VASP calculations with PBEsol give the mean nearest-neighbour distance and density of the 14 crystals of three elements listed here.

| crystal | structure | mean nearest-neighbour distance (Å) | density (g/cm³) |
|---|---|---|---|
| TiGaN2 | P4/mmm | 2.094 | 6.311 |
| Mg3Zn2O5 | I4/mmm | 2.104 | 4.951 |
| Th2CoN3 | Immm | 2.108 | 11.413 |
| MgZr4O8 | R-3m | 2.132 | 4.810 |
| BaNaF3 | cubic perovskite | 2.268 | 4.906 |
| MnAuS2 | R-3m | 2.282 | 7.984 |
| HfNbCl6 | Fm-3m | 2.425 | 3.511 |
| Co2NiCu2 | Immm | 2.446 | 9.400 |
| Mn5CdSe | P4/mmm | 2.508 | 7.776 |
| Cd3SeS2 | I-4m2 | 2.549 | 5.131 |
| ZrTaSi2 | P4/mmm | 2.598 | 7.706 |
| CuAgSe | P4/nmm | 2.611 | 8.223 |
| Li2AlPd | F-43m | 2.614 | 4.447 |
| CuHgPt2 | Heusler | 2.714 | 17.647 |

Among these crystals, CuHgPt2 shows the highest density and HfNbCl6 the lowest, with 17.647 g/cm³ and 3.511 g/cm³. No clear trend links the density to the mean nearest-neighbour distance for these crystals. The 3 crystals that contain copper have a mean density of 11.757 g/cm³, against 6.268 g/cm³ for the rest.